# Formation energy and density of crystals that contain magnesium, calculated values

For 12 crystals that contain magnesium, the formation energy and density listed here were obtained from calculations with r2SCAN, carried out in VASP 6.6.1.

```
crystal      structure  formation energy (eV/atom)  density (g/cm³)
LiLa2MgAg4      P4/mmm                     -0.2210            6.530
Mg2ZrHfO6        Fm-3m                     -2.8304            5.137
MgZnCdTe3         P3m1                     -0.7093            4.981
CaMg2         P6_3/mmc                     -0.1215            1.742
MgTiO3            P4mm                     -3.0277            3.221
MgP4            P2_1/c                     -0.4009            2.509
MgIn2N2F2        F-43m                     -1.1198            5.231
Ca2MgAsN        P4/mmm                     -1.1697            3.338
MgCu2S2          P-4m2                     -0.6979            4.174
KMgSb           P4/nmm                     -0.7407            3.208
Mg3Si2GeAs6       P31m                     -0.2407            3.698
CaMg2AsN        P4/mmm                     -1.0176            3.454
```

The values of formation energy lie between -3.0277 eV/atom, found for MgTiO3, and -0.1215 eV/atom, found for CaMg2. No clear relation between the density and the formation energy can be discerned in this table. MgTiO3 and KMgSb have nearly the same density (3.221 g/cm³ and 3.208 g/cm³) but clearly different values of formation energy (-3.0277 eV/atom and -0.7407 eV/atom).